Calculated values of density of states near the Fermi level, work function and mean nearest-neighbour distance are reported here for 15 films that contain tungsten. All calculations used PBEsol as implemented in the unnamed code.

```
crystal             crystal structure                     film  DOS within 0.2 eV of the Fermi level (states/eV per atom)  work function (eV)  mean nearest-neighbour distance (Å)
TaWMoP3(11-20)                   P3m1                    4.8 Å                                                      0.486                 4.6                                2.419
YWO4(010)                        Cmmm                    6.9 Å                                                      0.667                 3.9                                2.002
PdPtW(100)                       Imm2                    6.9 Å                                                      0.780                 4.9                                2.620
RuWO4(010)                          –   14 Å, O at the surface                                                      0.426                 5.3                                1.943
W2B(101)                       I4/mcm                    7.2 Å                                                      0.558                 4.4                                2.285
TiAl2W3C2(11-20)                 P3m1                    6.0 Å                                                      0.665                 4.0                                2.197
Ti3Nb2W5C10(11-20)                  –   8 Å, Nb at the surface                                                      0.560                 4.4                                2.092
Zr2WSi2(100)                   P4/mbm                   10.0 Å                                                      0.794                 4.0                                2.566
Zr3VW2C6(11-20)                     –    9 Å, V at the surface                                                      0.369                 3.5                                2.112
TaW6(010)                        Fmmm                    6.7 Å                                                      0.857                 4.9                                2.691
TaWMo2(110)                   Heusler                    4.5 Å                                                      0.906                 4.5                                2.580
NbWSi(001)                          –  10 Å, Si at the surface                                                      0.662                 4.6                                2.610
Ta10CuRuW8(110)                     –   9 Å, Cu at the surface                                                      0.791                 4.8                                2.685
TiW7(010)                        Cmmm                    6.7 Å                                                      1.004                 4.9                                2.678
WGe2(101)                      I4/mmm                    6.1 Å                                                      0.648                 4.8                                2.632
```

Of all entries, TiW7(010) shows the highest density of states near the Fermi level (1.004 states/eV per atom) and Zr3VW2C6(11-20) the lowest (0.369 states/eV per atom). Crystals with a larger mean nearest-neighbour distance tend to have a higher density of states near the Fermi level as well. Compared with YWO4(010), TaWMoP3(11-20) has a larger mean nearest-neighbour distance (2.419 Å against 2.002 Å) but a lower density of states near the Fermi level (0.486 states/eV per atom against 0.667 states/eV per atom), contrary to the tendency.